Each of the 11 crystals of space group Fm-3m below was calculated with PET-OMat-S in UPET, and the table gives the resulting mean nearest-neighbour distance, elastic constant C12 and Young's modulus.

| crystal | mean nearest-neighbour distance (Å) | C12 (GPa) | Young's modulus (GPa) |
|---|---|---|---|
| KBaTa2O6 | 2.2094 | 90 | 258.52 |
| Ca2CrReO6 | 2.1133 | 111 | 181.94 |
| Sr2VSbO6 | 2.1652 | 120 | 170.25 |
| La2CrFeO6 | 2.1316 | −21 | 165.36 |
| Ba2MnTeO6 | 2.1881 | 84 | 152.34 |
| Cu7Au | 2.6167 | 127 | 117.57 |
| Ba2HgTeO6 | 2.2124 | 84 | 88.71 |
| Rb2KAlF6 | 2.1743 | 19 | 48.58 |
| Li3Bi | 2.9115 | 23 | 47.41 |
| Au7Pd | 2.9180 | 135 | 41.95 |
| Rb2KScF6 | 2.3312 | 13 | 36.47 |

The mean nearest-neighbour distance and the Young's modulus tend to run against each other. A larger mean nearest-neighbour distance usually comes with a lower Young's modulus. One case against the tendency: KBaTa2O6 has a mean nearest-neighbour distance of 2.2094 Å and La2CrFeO6 one of 2.1316 Å, but the Young's modulus of KBaTa2O6 (258.52 GPa) is higher than that of La2CrFeO6 (165.36 GPa).